## Volume per atom, minimum direct gap and effective hole mass of crystals that contain selenium

Calculations with rVV10 in the unnamed code were carried out for 8 crystals that contain selenium, and the resulting volume per atom, minimum direct gap and effective hole mass are tabulated below.

\begin{tabular}{lrrr}
\hline
crystal & volume per atom (Å³) & minimum direct gap (eV) & hole mass (mₑ) \\
\hline
Al2TeSe (R3m) & 28.771 & 1.0 & 0.311 \\
H4SeC7 (Pbca) & 11.275 & 2.4 & 1.502 \\
Mo4Se7S (Pm) & 20.993 & 1.1 & 0.965 \\
H2Se6C7 (P-1) & 17.312 & 0.9 & 1.201 \\
Mo2TeSeS2 (P3m1) & 21.095 & 1.1 & 0.945 \\
Ge2TeSe (Pmc2\_1) & 27.742 & 0.5 & 0.504 \\
Bi2SeO5 (Aem2) & 16.427 & 2.7 & 1.554 \\
Se2C (Pnma) & 28.124 & 1.9 & 1.029 \\
\hline
\end{tabular}

The volume per atom ranges from 11.275 Å³ for H4SeC7 to 28.771 Å³ for Al2TeSe. A tendency is seen for the effective hole mass to be smaller in crystals whose volume per atom is larger. Se2C does not follow this tendency. Compared with Mo2TeSeS2, it has the larger volume per atom (28.124 Å³ against 21.095 Å³), but the larger effective hole mass (1.029 mₑ against 0.945 mₑ). For Ge2TeSe and Se2C, the volume per atom is almost the same (27.742 Å³, 28.124 Å³), whereas the effective hole mass is clearly different (0.504 mₑ, 1.029 mₑ). For the 3 crystals that contain tellurium, the volume per atom averages 25.869 Å³. The remaining crystals average 18.826 Å³.